# Table of band gap and mean nearest-neighbour distance for crystals that contain oxygen

Calculations with PBE+D3(BJ) in VASP give the band gap and mean nearest-neighbour distance of the 8 crystals that contain oxygen shown in the table. The mean atomic mass follows from the formula alone and is not computed.

```
crystal,band gap (eV),mean nearest-neighbour distance (Å),mean atomic mass (u)
ZrP2H2O6 (P-3m1),4.280,1.5336,22.83
CdSn3O4 (Pmm2),0.000,2.1970,66.57
Sc2TeSeO (R3m),0.000,2.4727,62.50
Ag4TeSO8 (F222),0.000,1.8614,51.37
MgCd3O4 (P3m1),0.177,2.1189,53.19
ZrHfO4 (P-3m1),4.104,2.1083,55.62
Mg3ZnO4 (Pm-3m),2.281,2.1145,25.29
HgO (zinc blende),0.000,2.2810,108.29
```

In general, the larger the band gap, the lower the mean atomic mass, although the trend is not strict. Compare ZrHfO4 and Ag4TeSO8: the band gap is 4.104 eV for ZrHfO4 and 0.000 eV for Ag4TeSO8, so ZrHfO4 has the larger band gap. Its mean atomic mass, however, is higher: 55.62 u against 51.37 u.